### Values of effective electron mass, electron affinity and minimum direct gap for sheets that contain antimony

Listed here are 12 sheets that contain antimony together with their effective electron mass, electron affinity and minimum direct gap. All values were obtained from r2SCAN+D3(BJ) calculations carried out in VASP.

| crystal | form | electron mass (mₑ) | electron affinity (eV) | minimum direct gap (eV) |
|---|---|---|---|---|
| Ge3Sb2O9 | 2 layers | 1.868 | 2.0 | 4.21 |
| InSbS | 2 layers | 0.224 | 3.6 | 1.83 |
| BiSbTe2Se | 3 layers | 0.097 | 4.5 | 0.55 |
| Bi2Sb2Te5S | single layer | 0.124 | 4.3 | 1.16 |
| Bi3SbTe6 | single layer | 0.110 | 4.3 | 1.32 |
| Sb4Te5Se | 3 layers | 0.104 | 4.4 | 0.44 |
| Sb2S2O | single layer | 0.562 | 3.3 | 2.23 |
| Sb2Te3 | 2 layers | 0.103 | 4.2 | 0.62 |
| BiSb5Te9 | 2 layers | 0.104 | 4.3 | 0.66 |
| SbI3 | single layer | 0.425 | 3.9 | 2.55 |
| SbPO4 | single layer | 2.200 | 2.0 | 5.15 |
| BiSbS2I2 | 2 layers | 0.340 | 3.9 | 1.95 |

Across the table, the effective electron mass is usually larger where the minimum direct gap is larger. The tendency does not hold for Sb2Te3 and Sb4Te5Se: Sb2Te3 has the larger minimum direct gap of the two, 0.62 eV against 0.44 eV, but its effective electron mass, 0.103 mₑ, is smaller than that of Sb4Te5Se, 0.104 mₑ.

Taken as a group, the 3 crystals that contain oxygen average 3.86 eV in minimum direct gap. The others average 1.23 eV. The largest minimum direct gap belongs to SbPO4 (5.15 eV), the smallest to Sb4Te5Se (0.44 eV).